This table gives calculated values, not measured ones: the mean nearest-neighbour distance and density of 15 crystals that contain antimony, obtained with PBEsol in Quantum ESPRESSO 7.5.

\begin{tabular}{lrr}
\hline
crystal & mean nearest-neighbour distance (Å) & density (g/cm³) \\
\hline
Al3GaSb4 (I-42m) & 2.65 & 4.57 \\
Ca3SbP (Pmm2) & 2.90 & 2.70 \\
AlIn3SbN3 (Pmm2) & 2.14 & 6.27 \\
CaZrNi2Sb2 (R3m) & 2.59 & 6.91 \\
Mg3Sb2As2P2 (Cmm2) & 2.64 & 3.68 \\
Ga3Sb2As (P3m1) & 2.55 & 5.50 \\
In3SbP2 (P3m1) & 2.58 & 5.18 \\
Mg2BiSbN4 (I-4m2) & 2.29 & 7.27 \\
Al2GaInSb4 (Cm) & 2.67 & 4.99 \\
Si3Sb4 (Fd-3m) & 2.63 & 5.27 \\
Y2SbP (P4/mmm) & 2.94 & 5.40 \\
In4SbAs3 (P3m1) & 2.66 & 5.63 \\
K2AgSbCl6 (Fm-3m) & 2.83 & 3.00 \\
TaSbO4F2 (I-42m) & 1.94 & 5.65 \\
In3SbP2 (I-4m2) & 2.61 & 5.19 \\
\hline
\end{tabular}

The table shows a tendency for the density to decrease as the mean nearest-neighbour distance increases. Counter to this tendency, the density of Y2SbP (5.40 g/cm³) is higher than that of Mg3Sb2As2P2 (3.68 g/cm³), even though the mean nearest-neighbour distance of Y2SbP is larger (2.94 Å vs 2.64 Å). The density ranges from 2.70 g/cm³ for Ca3SbP to 7.27 g/cm³ for Mg2BiSbN4.